Maximum atomic spin moment, change in volume per atom and distance to the site's neighbours of point defects in crystals that contain nickel

I calculated the maximum atomic spin moment, change in volume per atom and distance to the site's neighbours of 14 point defects in crystals that contain nickel with PBEsol, using the unnamed plane-wave code, and collected the results in the table below.

\begin{tabular}{lrrrrr}
\hline
crystal & crystal structure & defect & max. spin moment of an atom (μB) & change in volume (\%) & mean distance to neighbours (Å) \\
\hline
AlNi3 & Cu3Au type & 11.1\% Ge & 0.226 & 0.06 & 2.484 \\
NiPt3 & Cu3Au type & 8.33\% Zn & 0.616 & -0.88 & 2.684 \\
SrNi4O8 & R-3m & N-doped, cell of 26 atoms & 0.880 & -0.49 & 1.857 \\
TiNi4SiO8 & F-43m & Ga-doped, cell of 28 atoms & 1.464 & 0.82 & 1.997 \\
Co5Ni4 & I4/mmm & Pd-doped, cell of 27 atoms & 1.713 & 1.78 & 2.507 \\
CoNi4Ru3 & P2/m & Pt-doped, cell of 32 atoms & 1.765 & 1.51 & 2.605 \\
FeCo2NiB2 & Cm & Al-doped, cell of 36 atoms & 1.911 & 0.44 & 2.477 \\
MnNiP & P-62m & 11.1\% Pt & 2.354 & 2.68 & 2.344 \\
Fe2Co3Ni3 & P-4m2 & Pt-doped, cell of 32 atoms & 2.714 & 1.68 & 2.529 \\
Fe5Co2Ni2Pt & P4mm & 5\% Au & 2.756 & 1.27 & 2.584 \\
FeNi2 & I4/mmm & Mn-doped, cell of 27 atoms & 2.801 & 0.32 & 2.482 \\
CoNiPt2 & Cmmm & 12.5\% Fe & 2.993 & 0.21 & 2.642 \\
MnNiHO3 & Cmc2\_1 & Al-doped, cell of 24 atoms & 3.200 & -0.91 & 1.871 \\
MnFeNi3Pd3 & Pmmm & 8.33\% Li & 3.623 & -0.70 & 2.640 \\
\hline
\end{tabular}

The distance to the site's neighbours ranges from 1.857 Å for N-doped SrNi4O8 up to 2.684 Å for NiPt3 with 8.33% Zn. I could not find a clear link between the maximum atomic spin moment and the distance to the site's neighbours in these data.